**Mean nearest-neighbour distance and density of states near the Fermi level of crystals of space group Cmmm**

For 14 crystals of space group Cmmm, the mean nearest-neighbour distance and density of states near the Fermi level below were calculated with r2SCAN using the unnamed code. The mean atomic mass is not calculated but follows from the formula.

| crystal | mean nearest-neighbour distance (Å) | mean atomic mass (u) | DOS within 0.2 eV of the Fermi level (states/eV per atom) |
|---|---|---|---|
| V4C3 | 2.016 | 34.3 | 0.576 |
| HfTi3N4 | 2.144 | 47.3 | 0.424 |
| LuGe2 | 2.732 | 106.7 | 0.340 |
| TaTeO | 2.306 | 108.2 | 0.533 |
| Y3HfN4 | 2.344 | 62.7 | 0.136 |
| LiNb2O5 | 2.068 | 34.1 | 0.201 |
| HfTi2N | 2.110 | 72.1 | 0.408 |
| Pd2Ru3Si3Ge2 | 2.570 | 74.6 | 0.286 |
| Mo2SiGe | 2.527 | 73.2 | 0.772 |
| AlW | 2.693 | 105.4 | 0.427 |
| NbAl6W | 2.691 | 54.8 | 0.332 |
| TaNb | 2.862 | 136.9 | 1.341 |
| WMoSi2Ge2 | 2.620 | 80.2 | 0.097 |
| W2SiGe | 2.549 | 117.1 | 0.618 |

- The mean nearest-neighbour distance ranges from 2.016 Å for V4C3 to 2.862 Å for TaNb.
- Crystals with a higher mean atomic mass mostly have a larger mean nearest-neighbour distance.
- Against this, TaTeO has a higher mean atomic mass than NbAl6W (108.2 u against 54.8 u) but a smaller mean nearest-neighbour distance (2.306 Å against 2.691 Å).